We consider 9 point defects in crystals that contain tantalum. Their density of states near the Fermi level, outward shift of the neighbours and maximum shift of a host atom, given in the table, are results of PBE calculations carried out in Quantum ESPRESSO 7.5.

| crystal | crystal structure | defect | DOS within 0.4 eV of the Fermi level (states/eV per atom) | mean outward shift of neighbours (Å) | max. shift of a host atom (Å) |
|---|---|---|---|---|---|
| Ta5MoN6 | P-31m | Mo-on-Ta antisite (site 2 of 3), cell of 36 atoms | 0.34 | 0.0 | 0.02 |
| TaNb2WC2 | P3m1 | C vacancy (next to 3 Nb and 3 Ta), cell of 23 atoms | 0.53 | 0.0 | 0.04 |
| ZrTa2C3 | P-3m1 | Ta-on-Zr antisite, cell of 24 atoms | 0.32 | 0.0 | 0.05 |
| Zr3TaC4 | R-3m | Zr vacancy (site 1 of 2), cell of 31 atoms | 0.26 | 0.1 | 0.08 |
| Ta3B2 | P4/mbm | B vacancy, cell of 29 atoms | 0.37 | 0.1 | 0.10 |
| Ta6InSn | Pm-3 | In vacancy, cell of 31 atoms | 1.14 | -0.1 | 0.13 |
| ZrTaC2 | P4/mmm | Ta vacancy, cell of 31 atoms | 0.24 | 0.1 | 0.15 |
| TaN | WC type | Ta vacancy, cell of 35 atoms | 0.20 | 0.1 | 0.15 |
| TiTaNi4 | F-43m | Ni-on-Ta antisite, cell of 24 atoms | 1.14 | 0.0 | 0.30 |

Averaged over the 3 crystals that contain zirconium, the density of states near the Fermi level is 0.27 states/eV per atom. For the remaining crystals the mean is 0.62 states/eV per atom. A higher density of states near the Fermi level is generally accompanied by a smaller outward shift of the neighbours in this table. The tendency does not hold in every case. Compare the B vacancy in Ta3B2 and the Ta-on-Zr antisite in ZrTa2C3: the former has the higher density of states near the Fermi level (0.37 states/eV per atom against 0.32 states/eV per atom), but its outward shift of the neighbours is larger (0.1 Å against 0.0 Å).